## Crystals that contain oxygen: minimum direct gaps

The calculations used LDA+U as implemented in GPAW. They were carried out for 8 crystals that contain oxygen. The table gives the resulting minimum direct gaps. The geometries come from a prior relaxation with PBE. The mean atomic mass depends only on the formula. It is not an output of the calculations.

| crystal | structure | mean atomic mass (u) | minimum direct gap (eV) |
|---|---|---|---|
| Li6CdO4 | P4_2/nmc | 19.82 | 2.65 |
| Li6HgO4 | P4_2/nmc | 27.84 | 1.83 |
| HfTi3O8 | C2/m | 37.51 | 1.85 |
| TaNbV2O10 | Pm | 38.27 | 2.13 |
| ScCuSn2O6 | R3 | 44.19 | 0.53 |
| AlBiO3 | R3m | 56.79 | 2.89 |
| ScBiO3 | R3m | 60.39 | 3.33 |
| InAu7O4 | C2/m | 129.80 | 0.59 |

The minimum direct gap ranges from 0.53 eV for ScCuSn2O6 to 3.33 eV for ScBiO3. The mean atomic mass and the minimum direct gap show no clear relation in this table.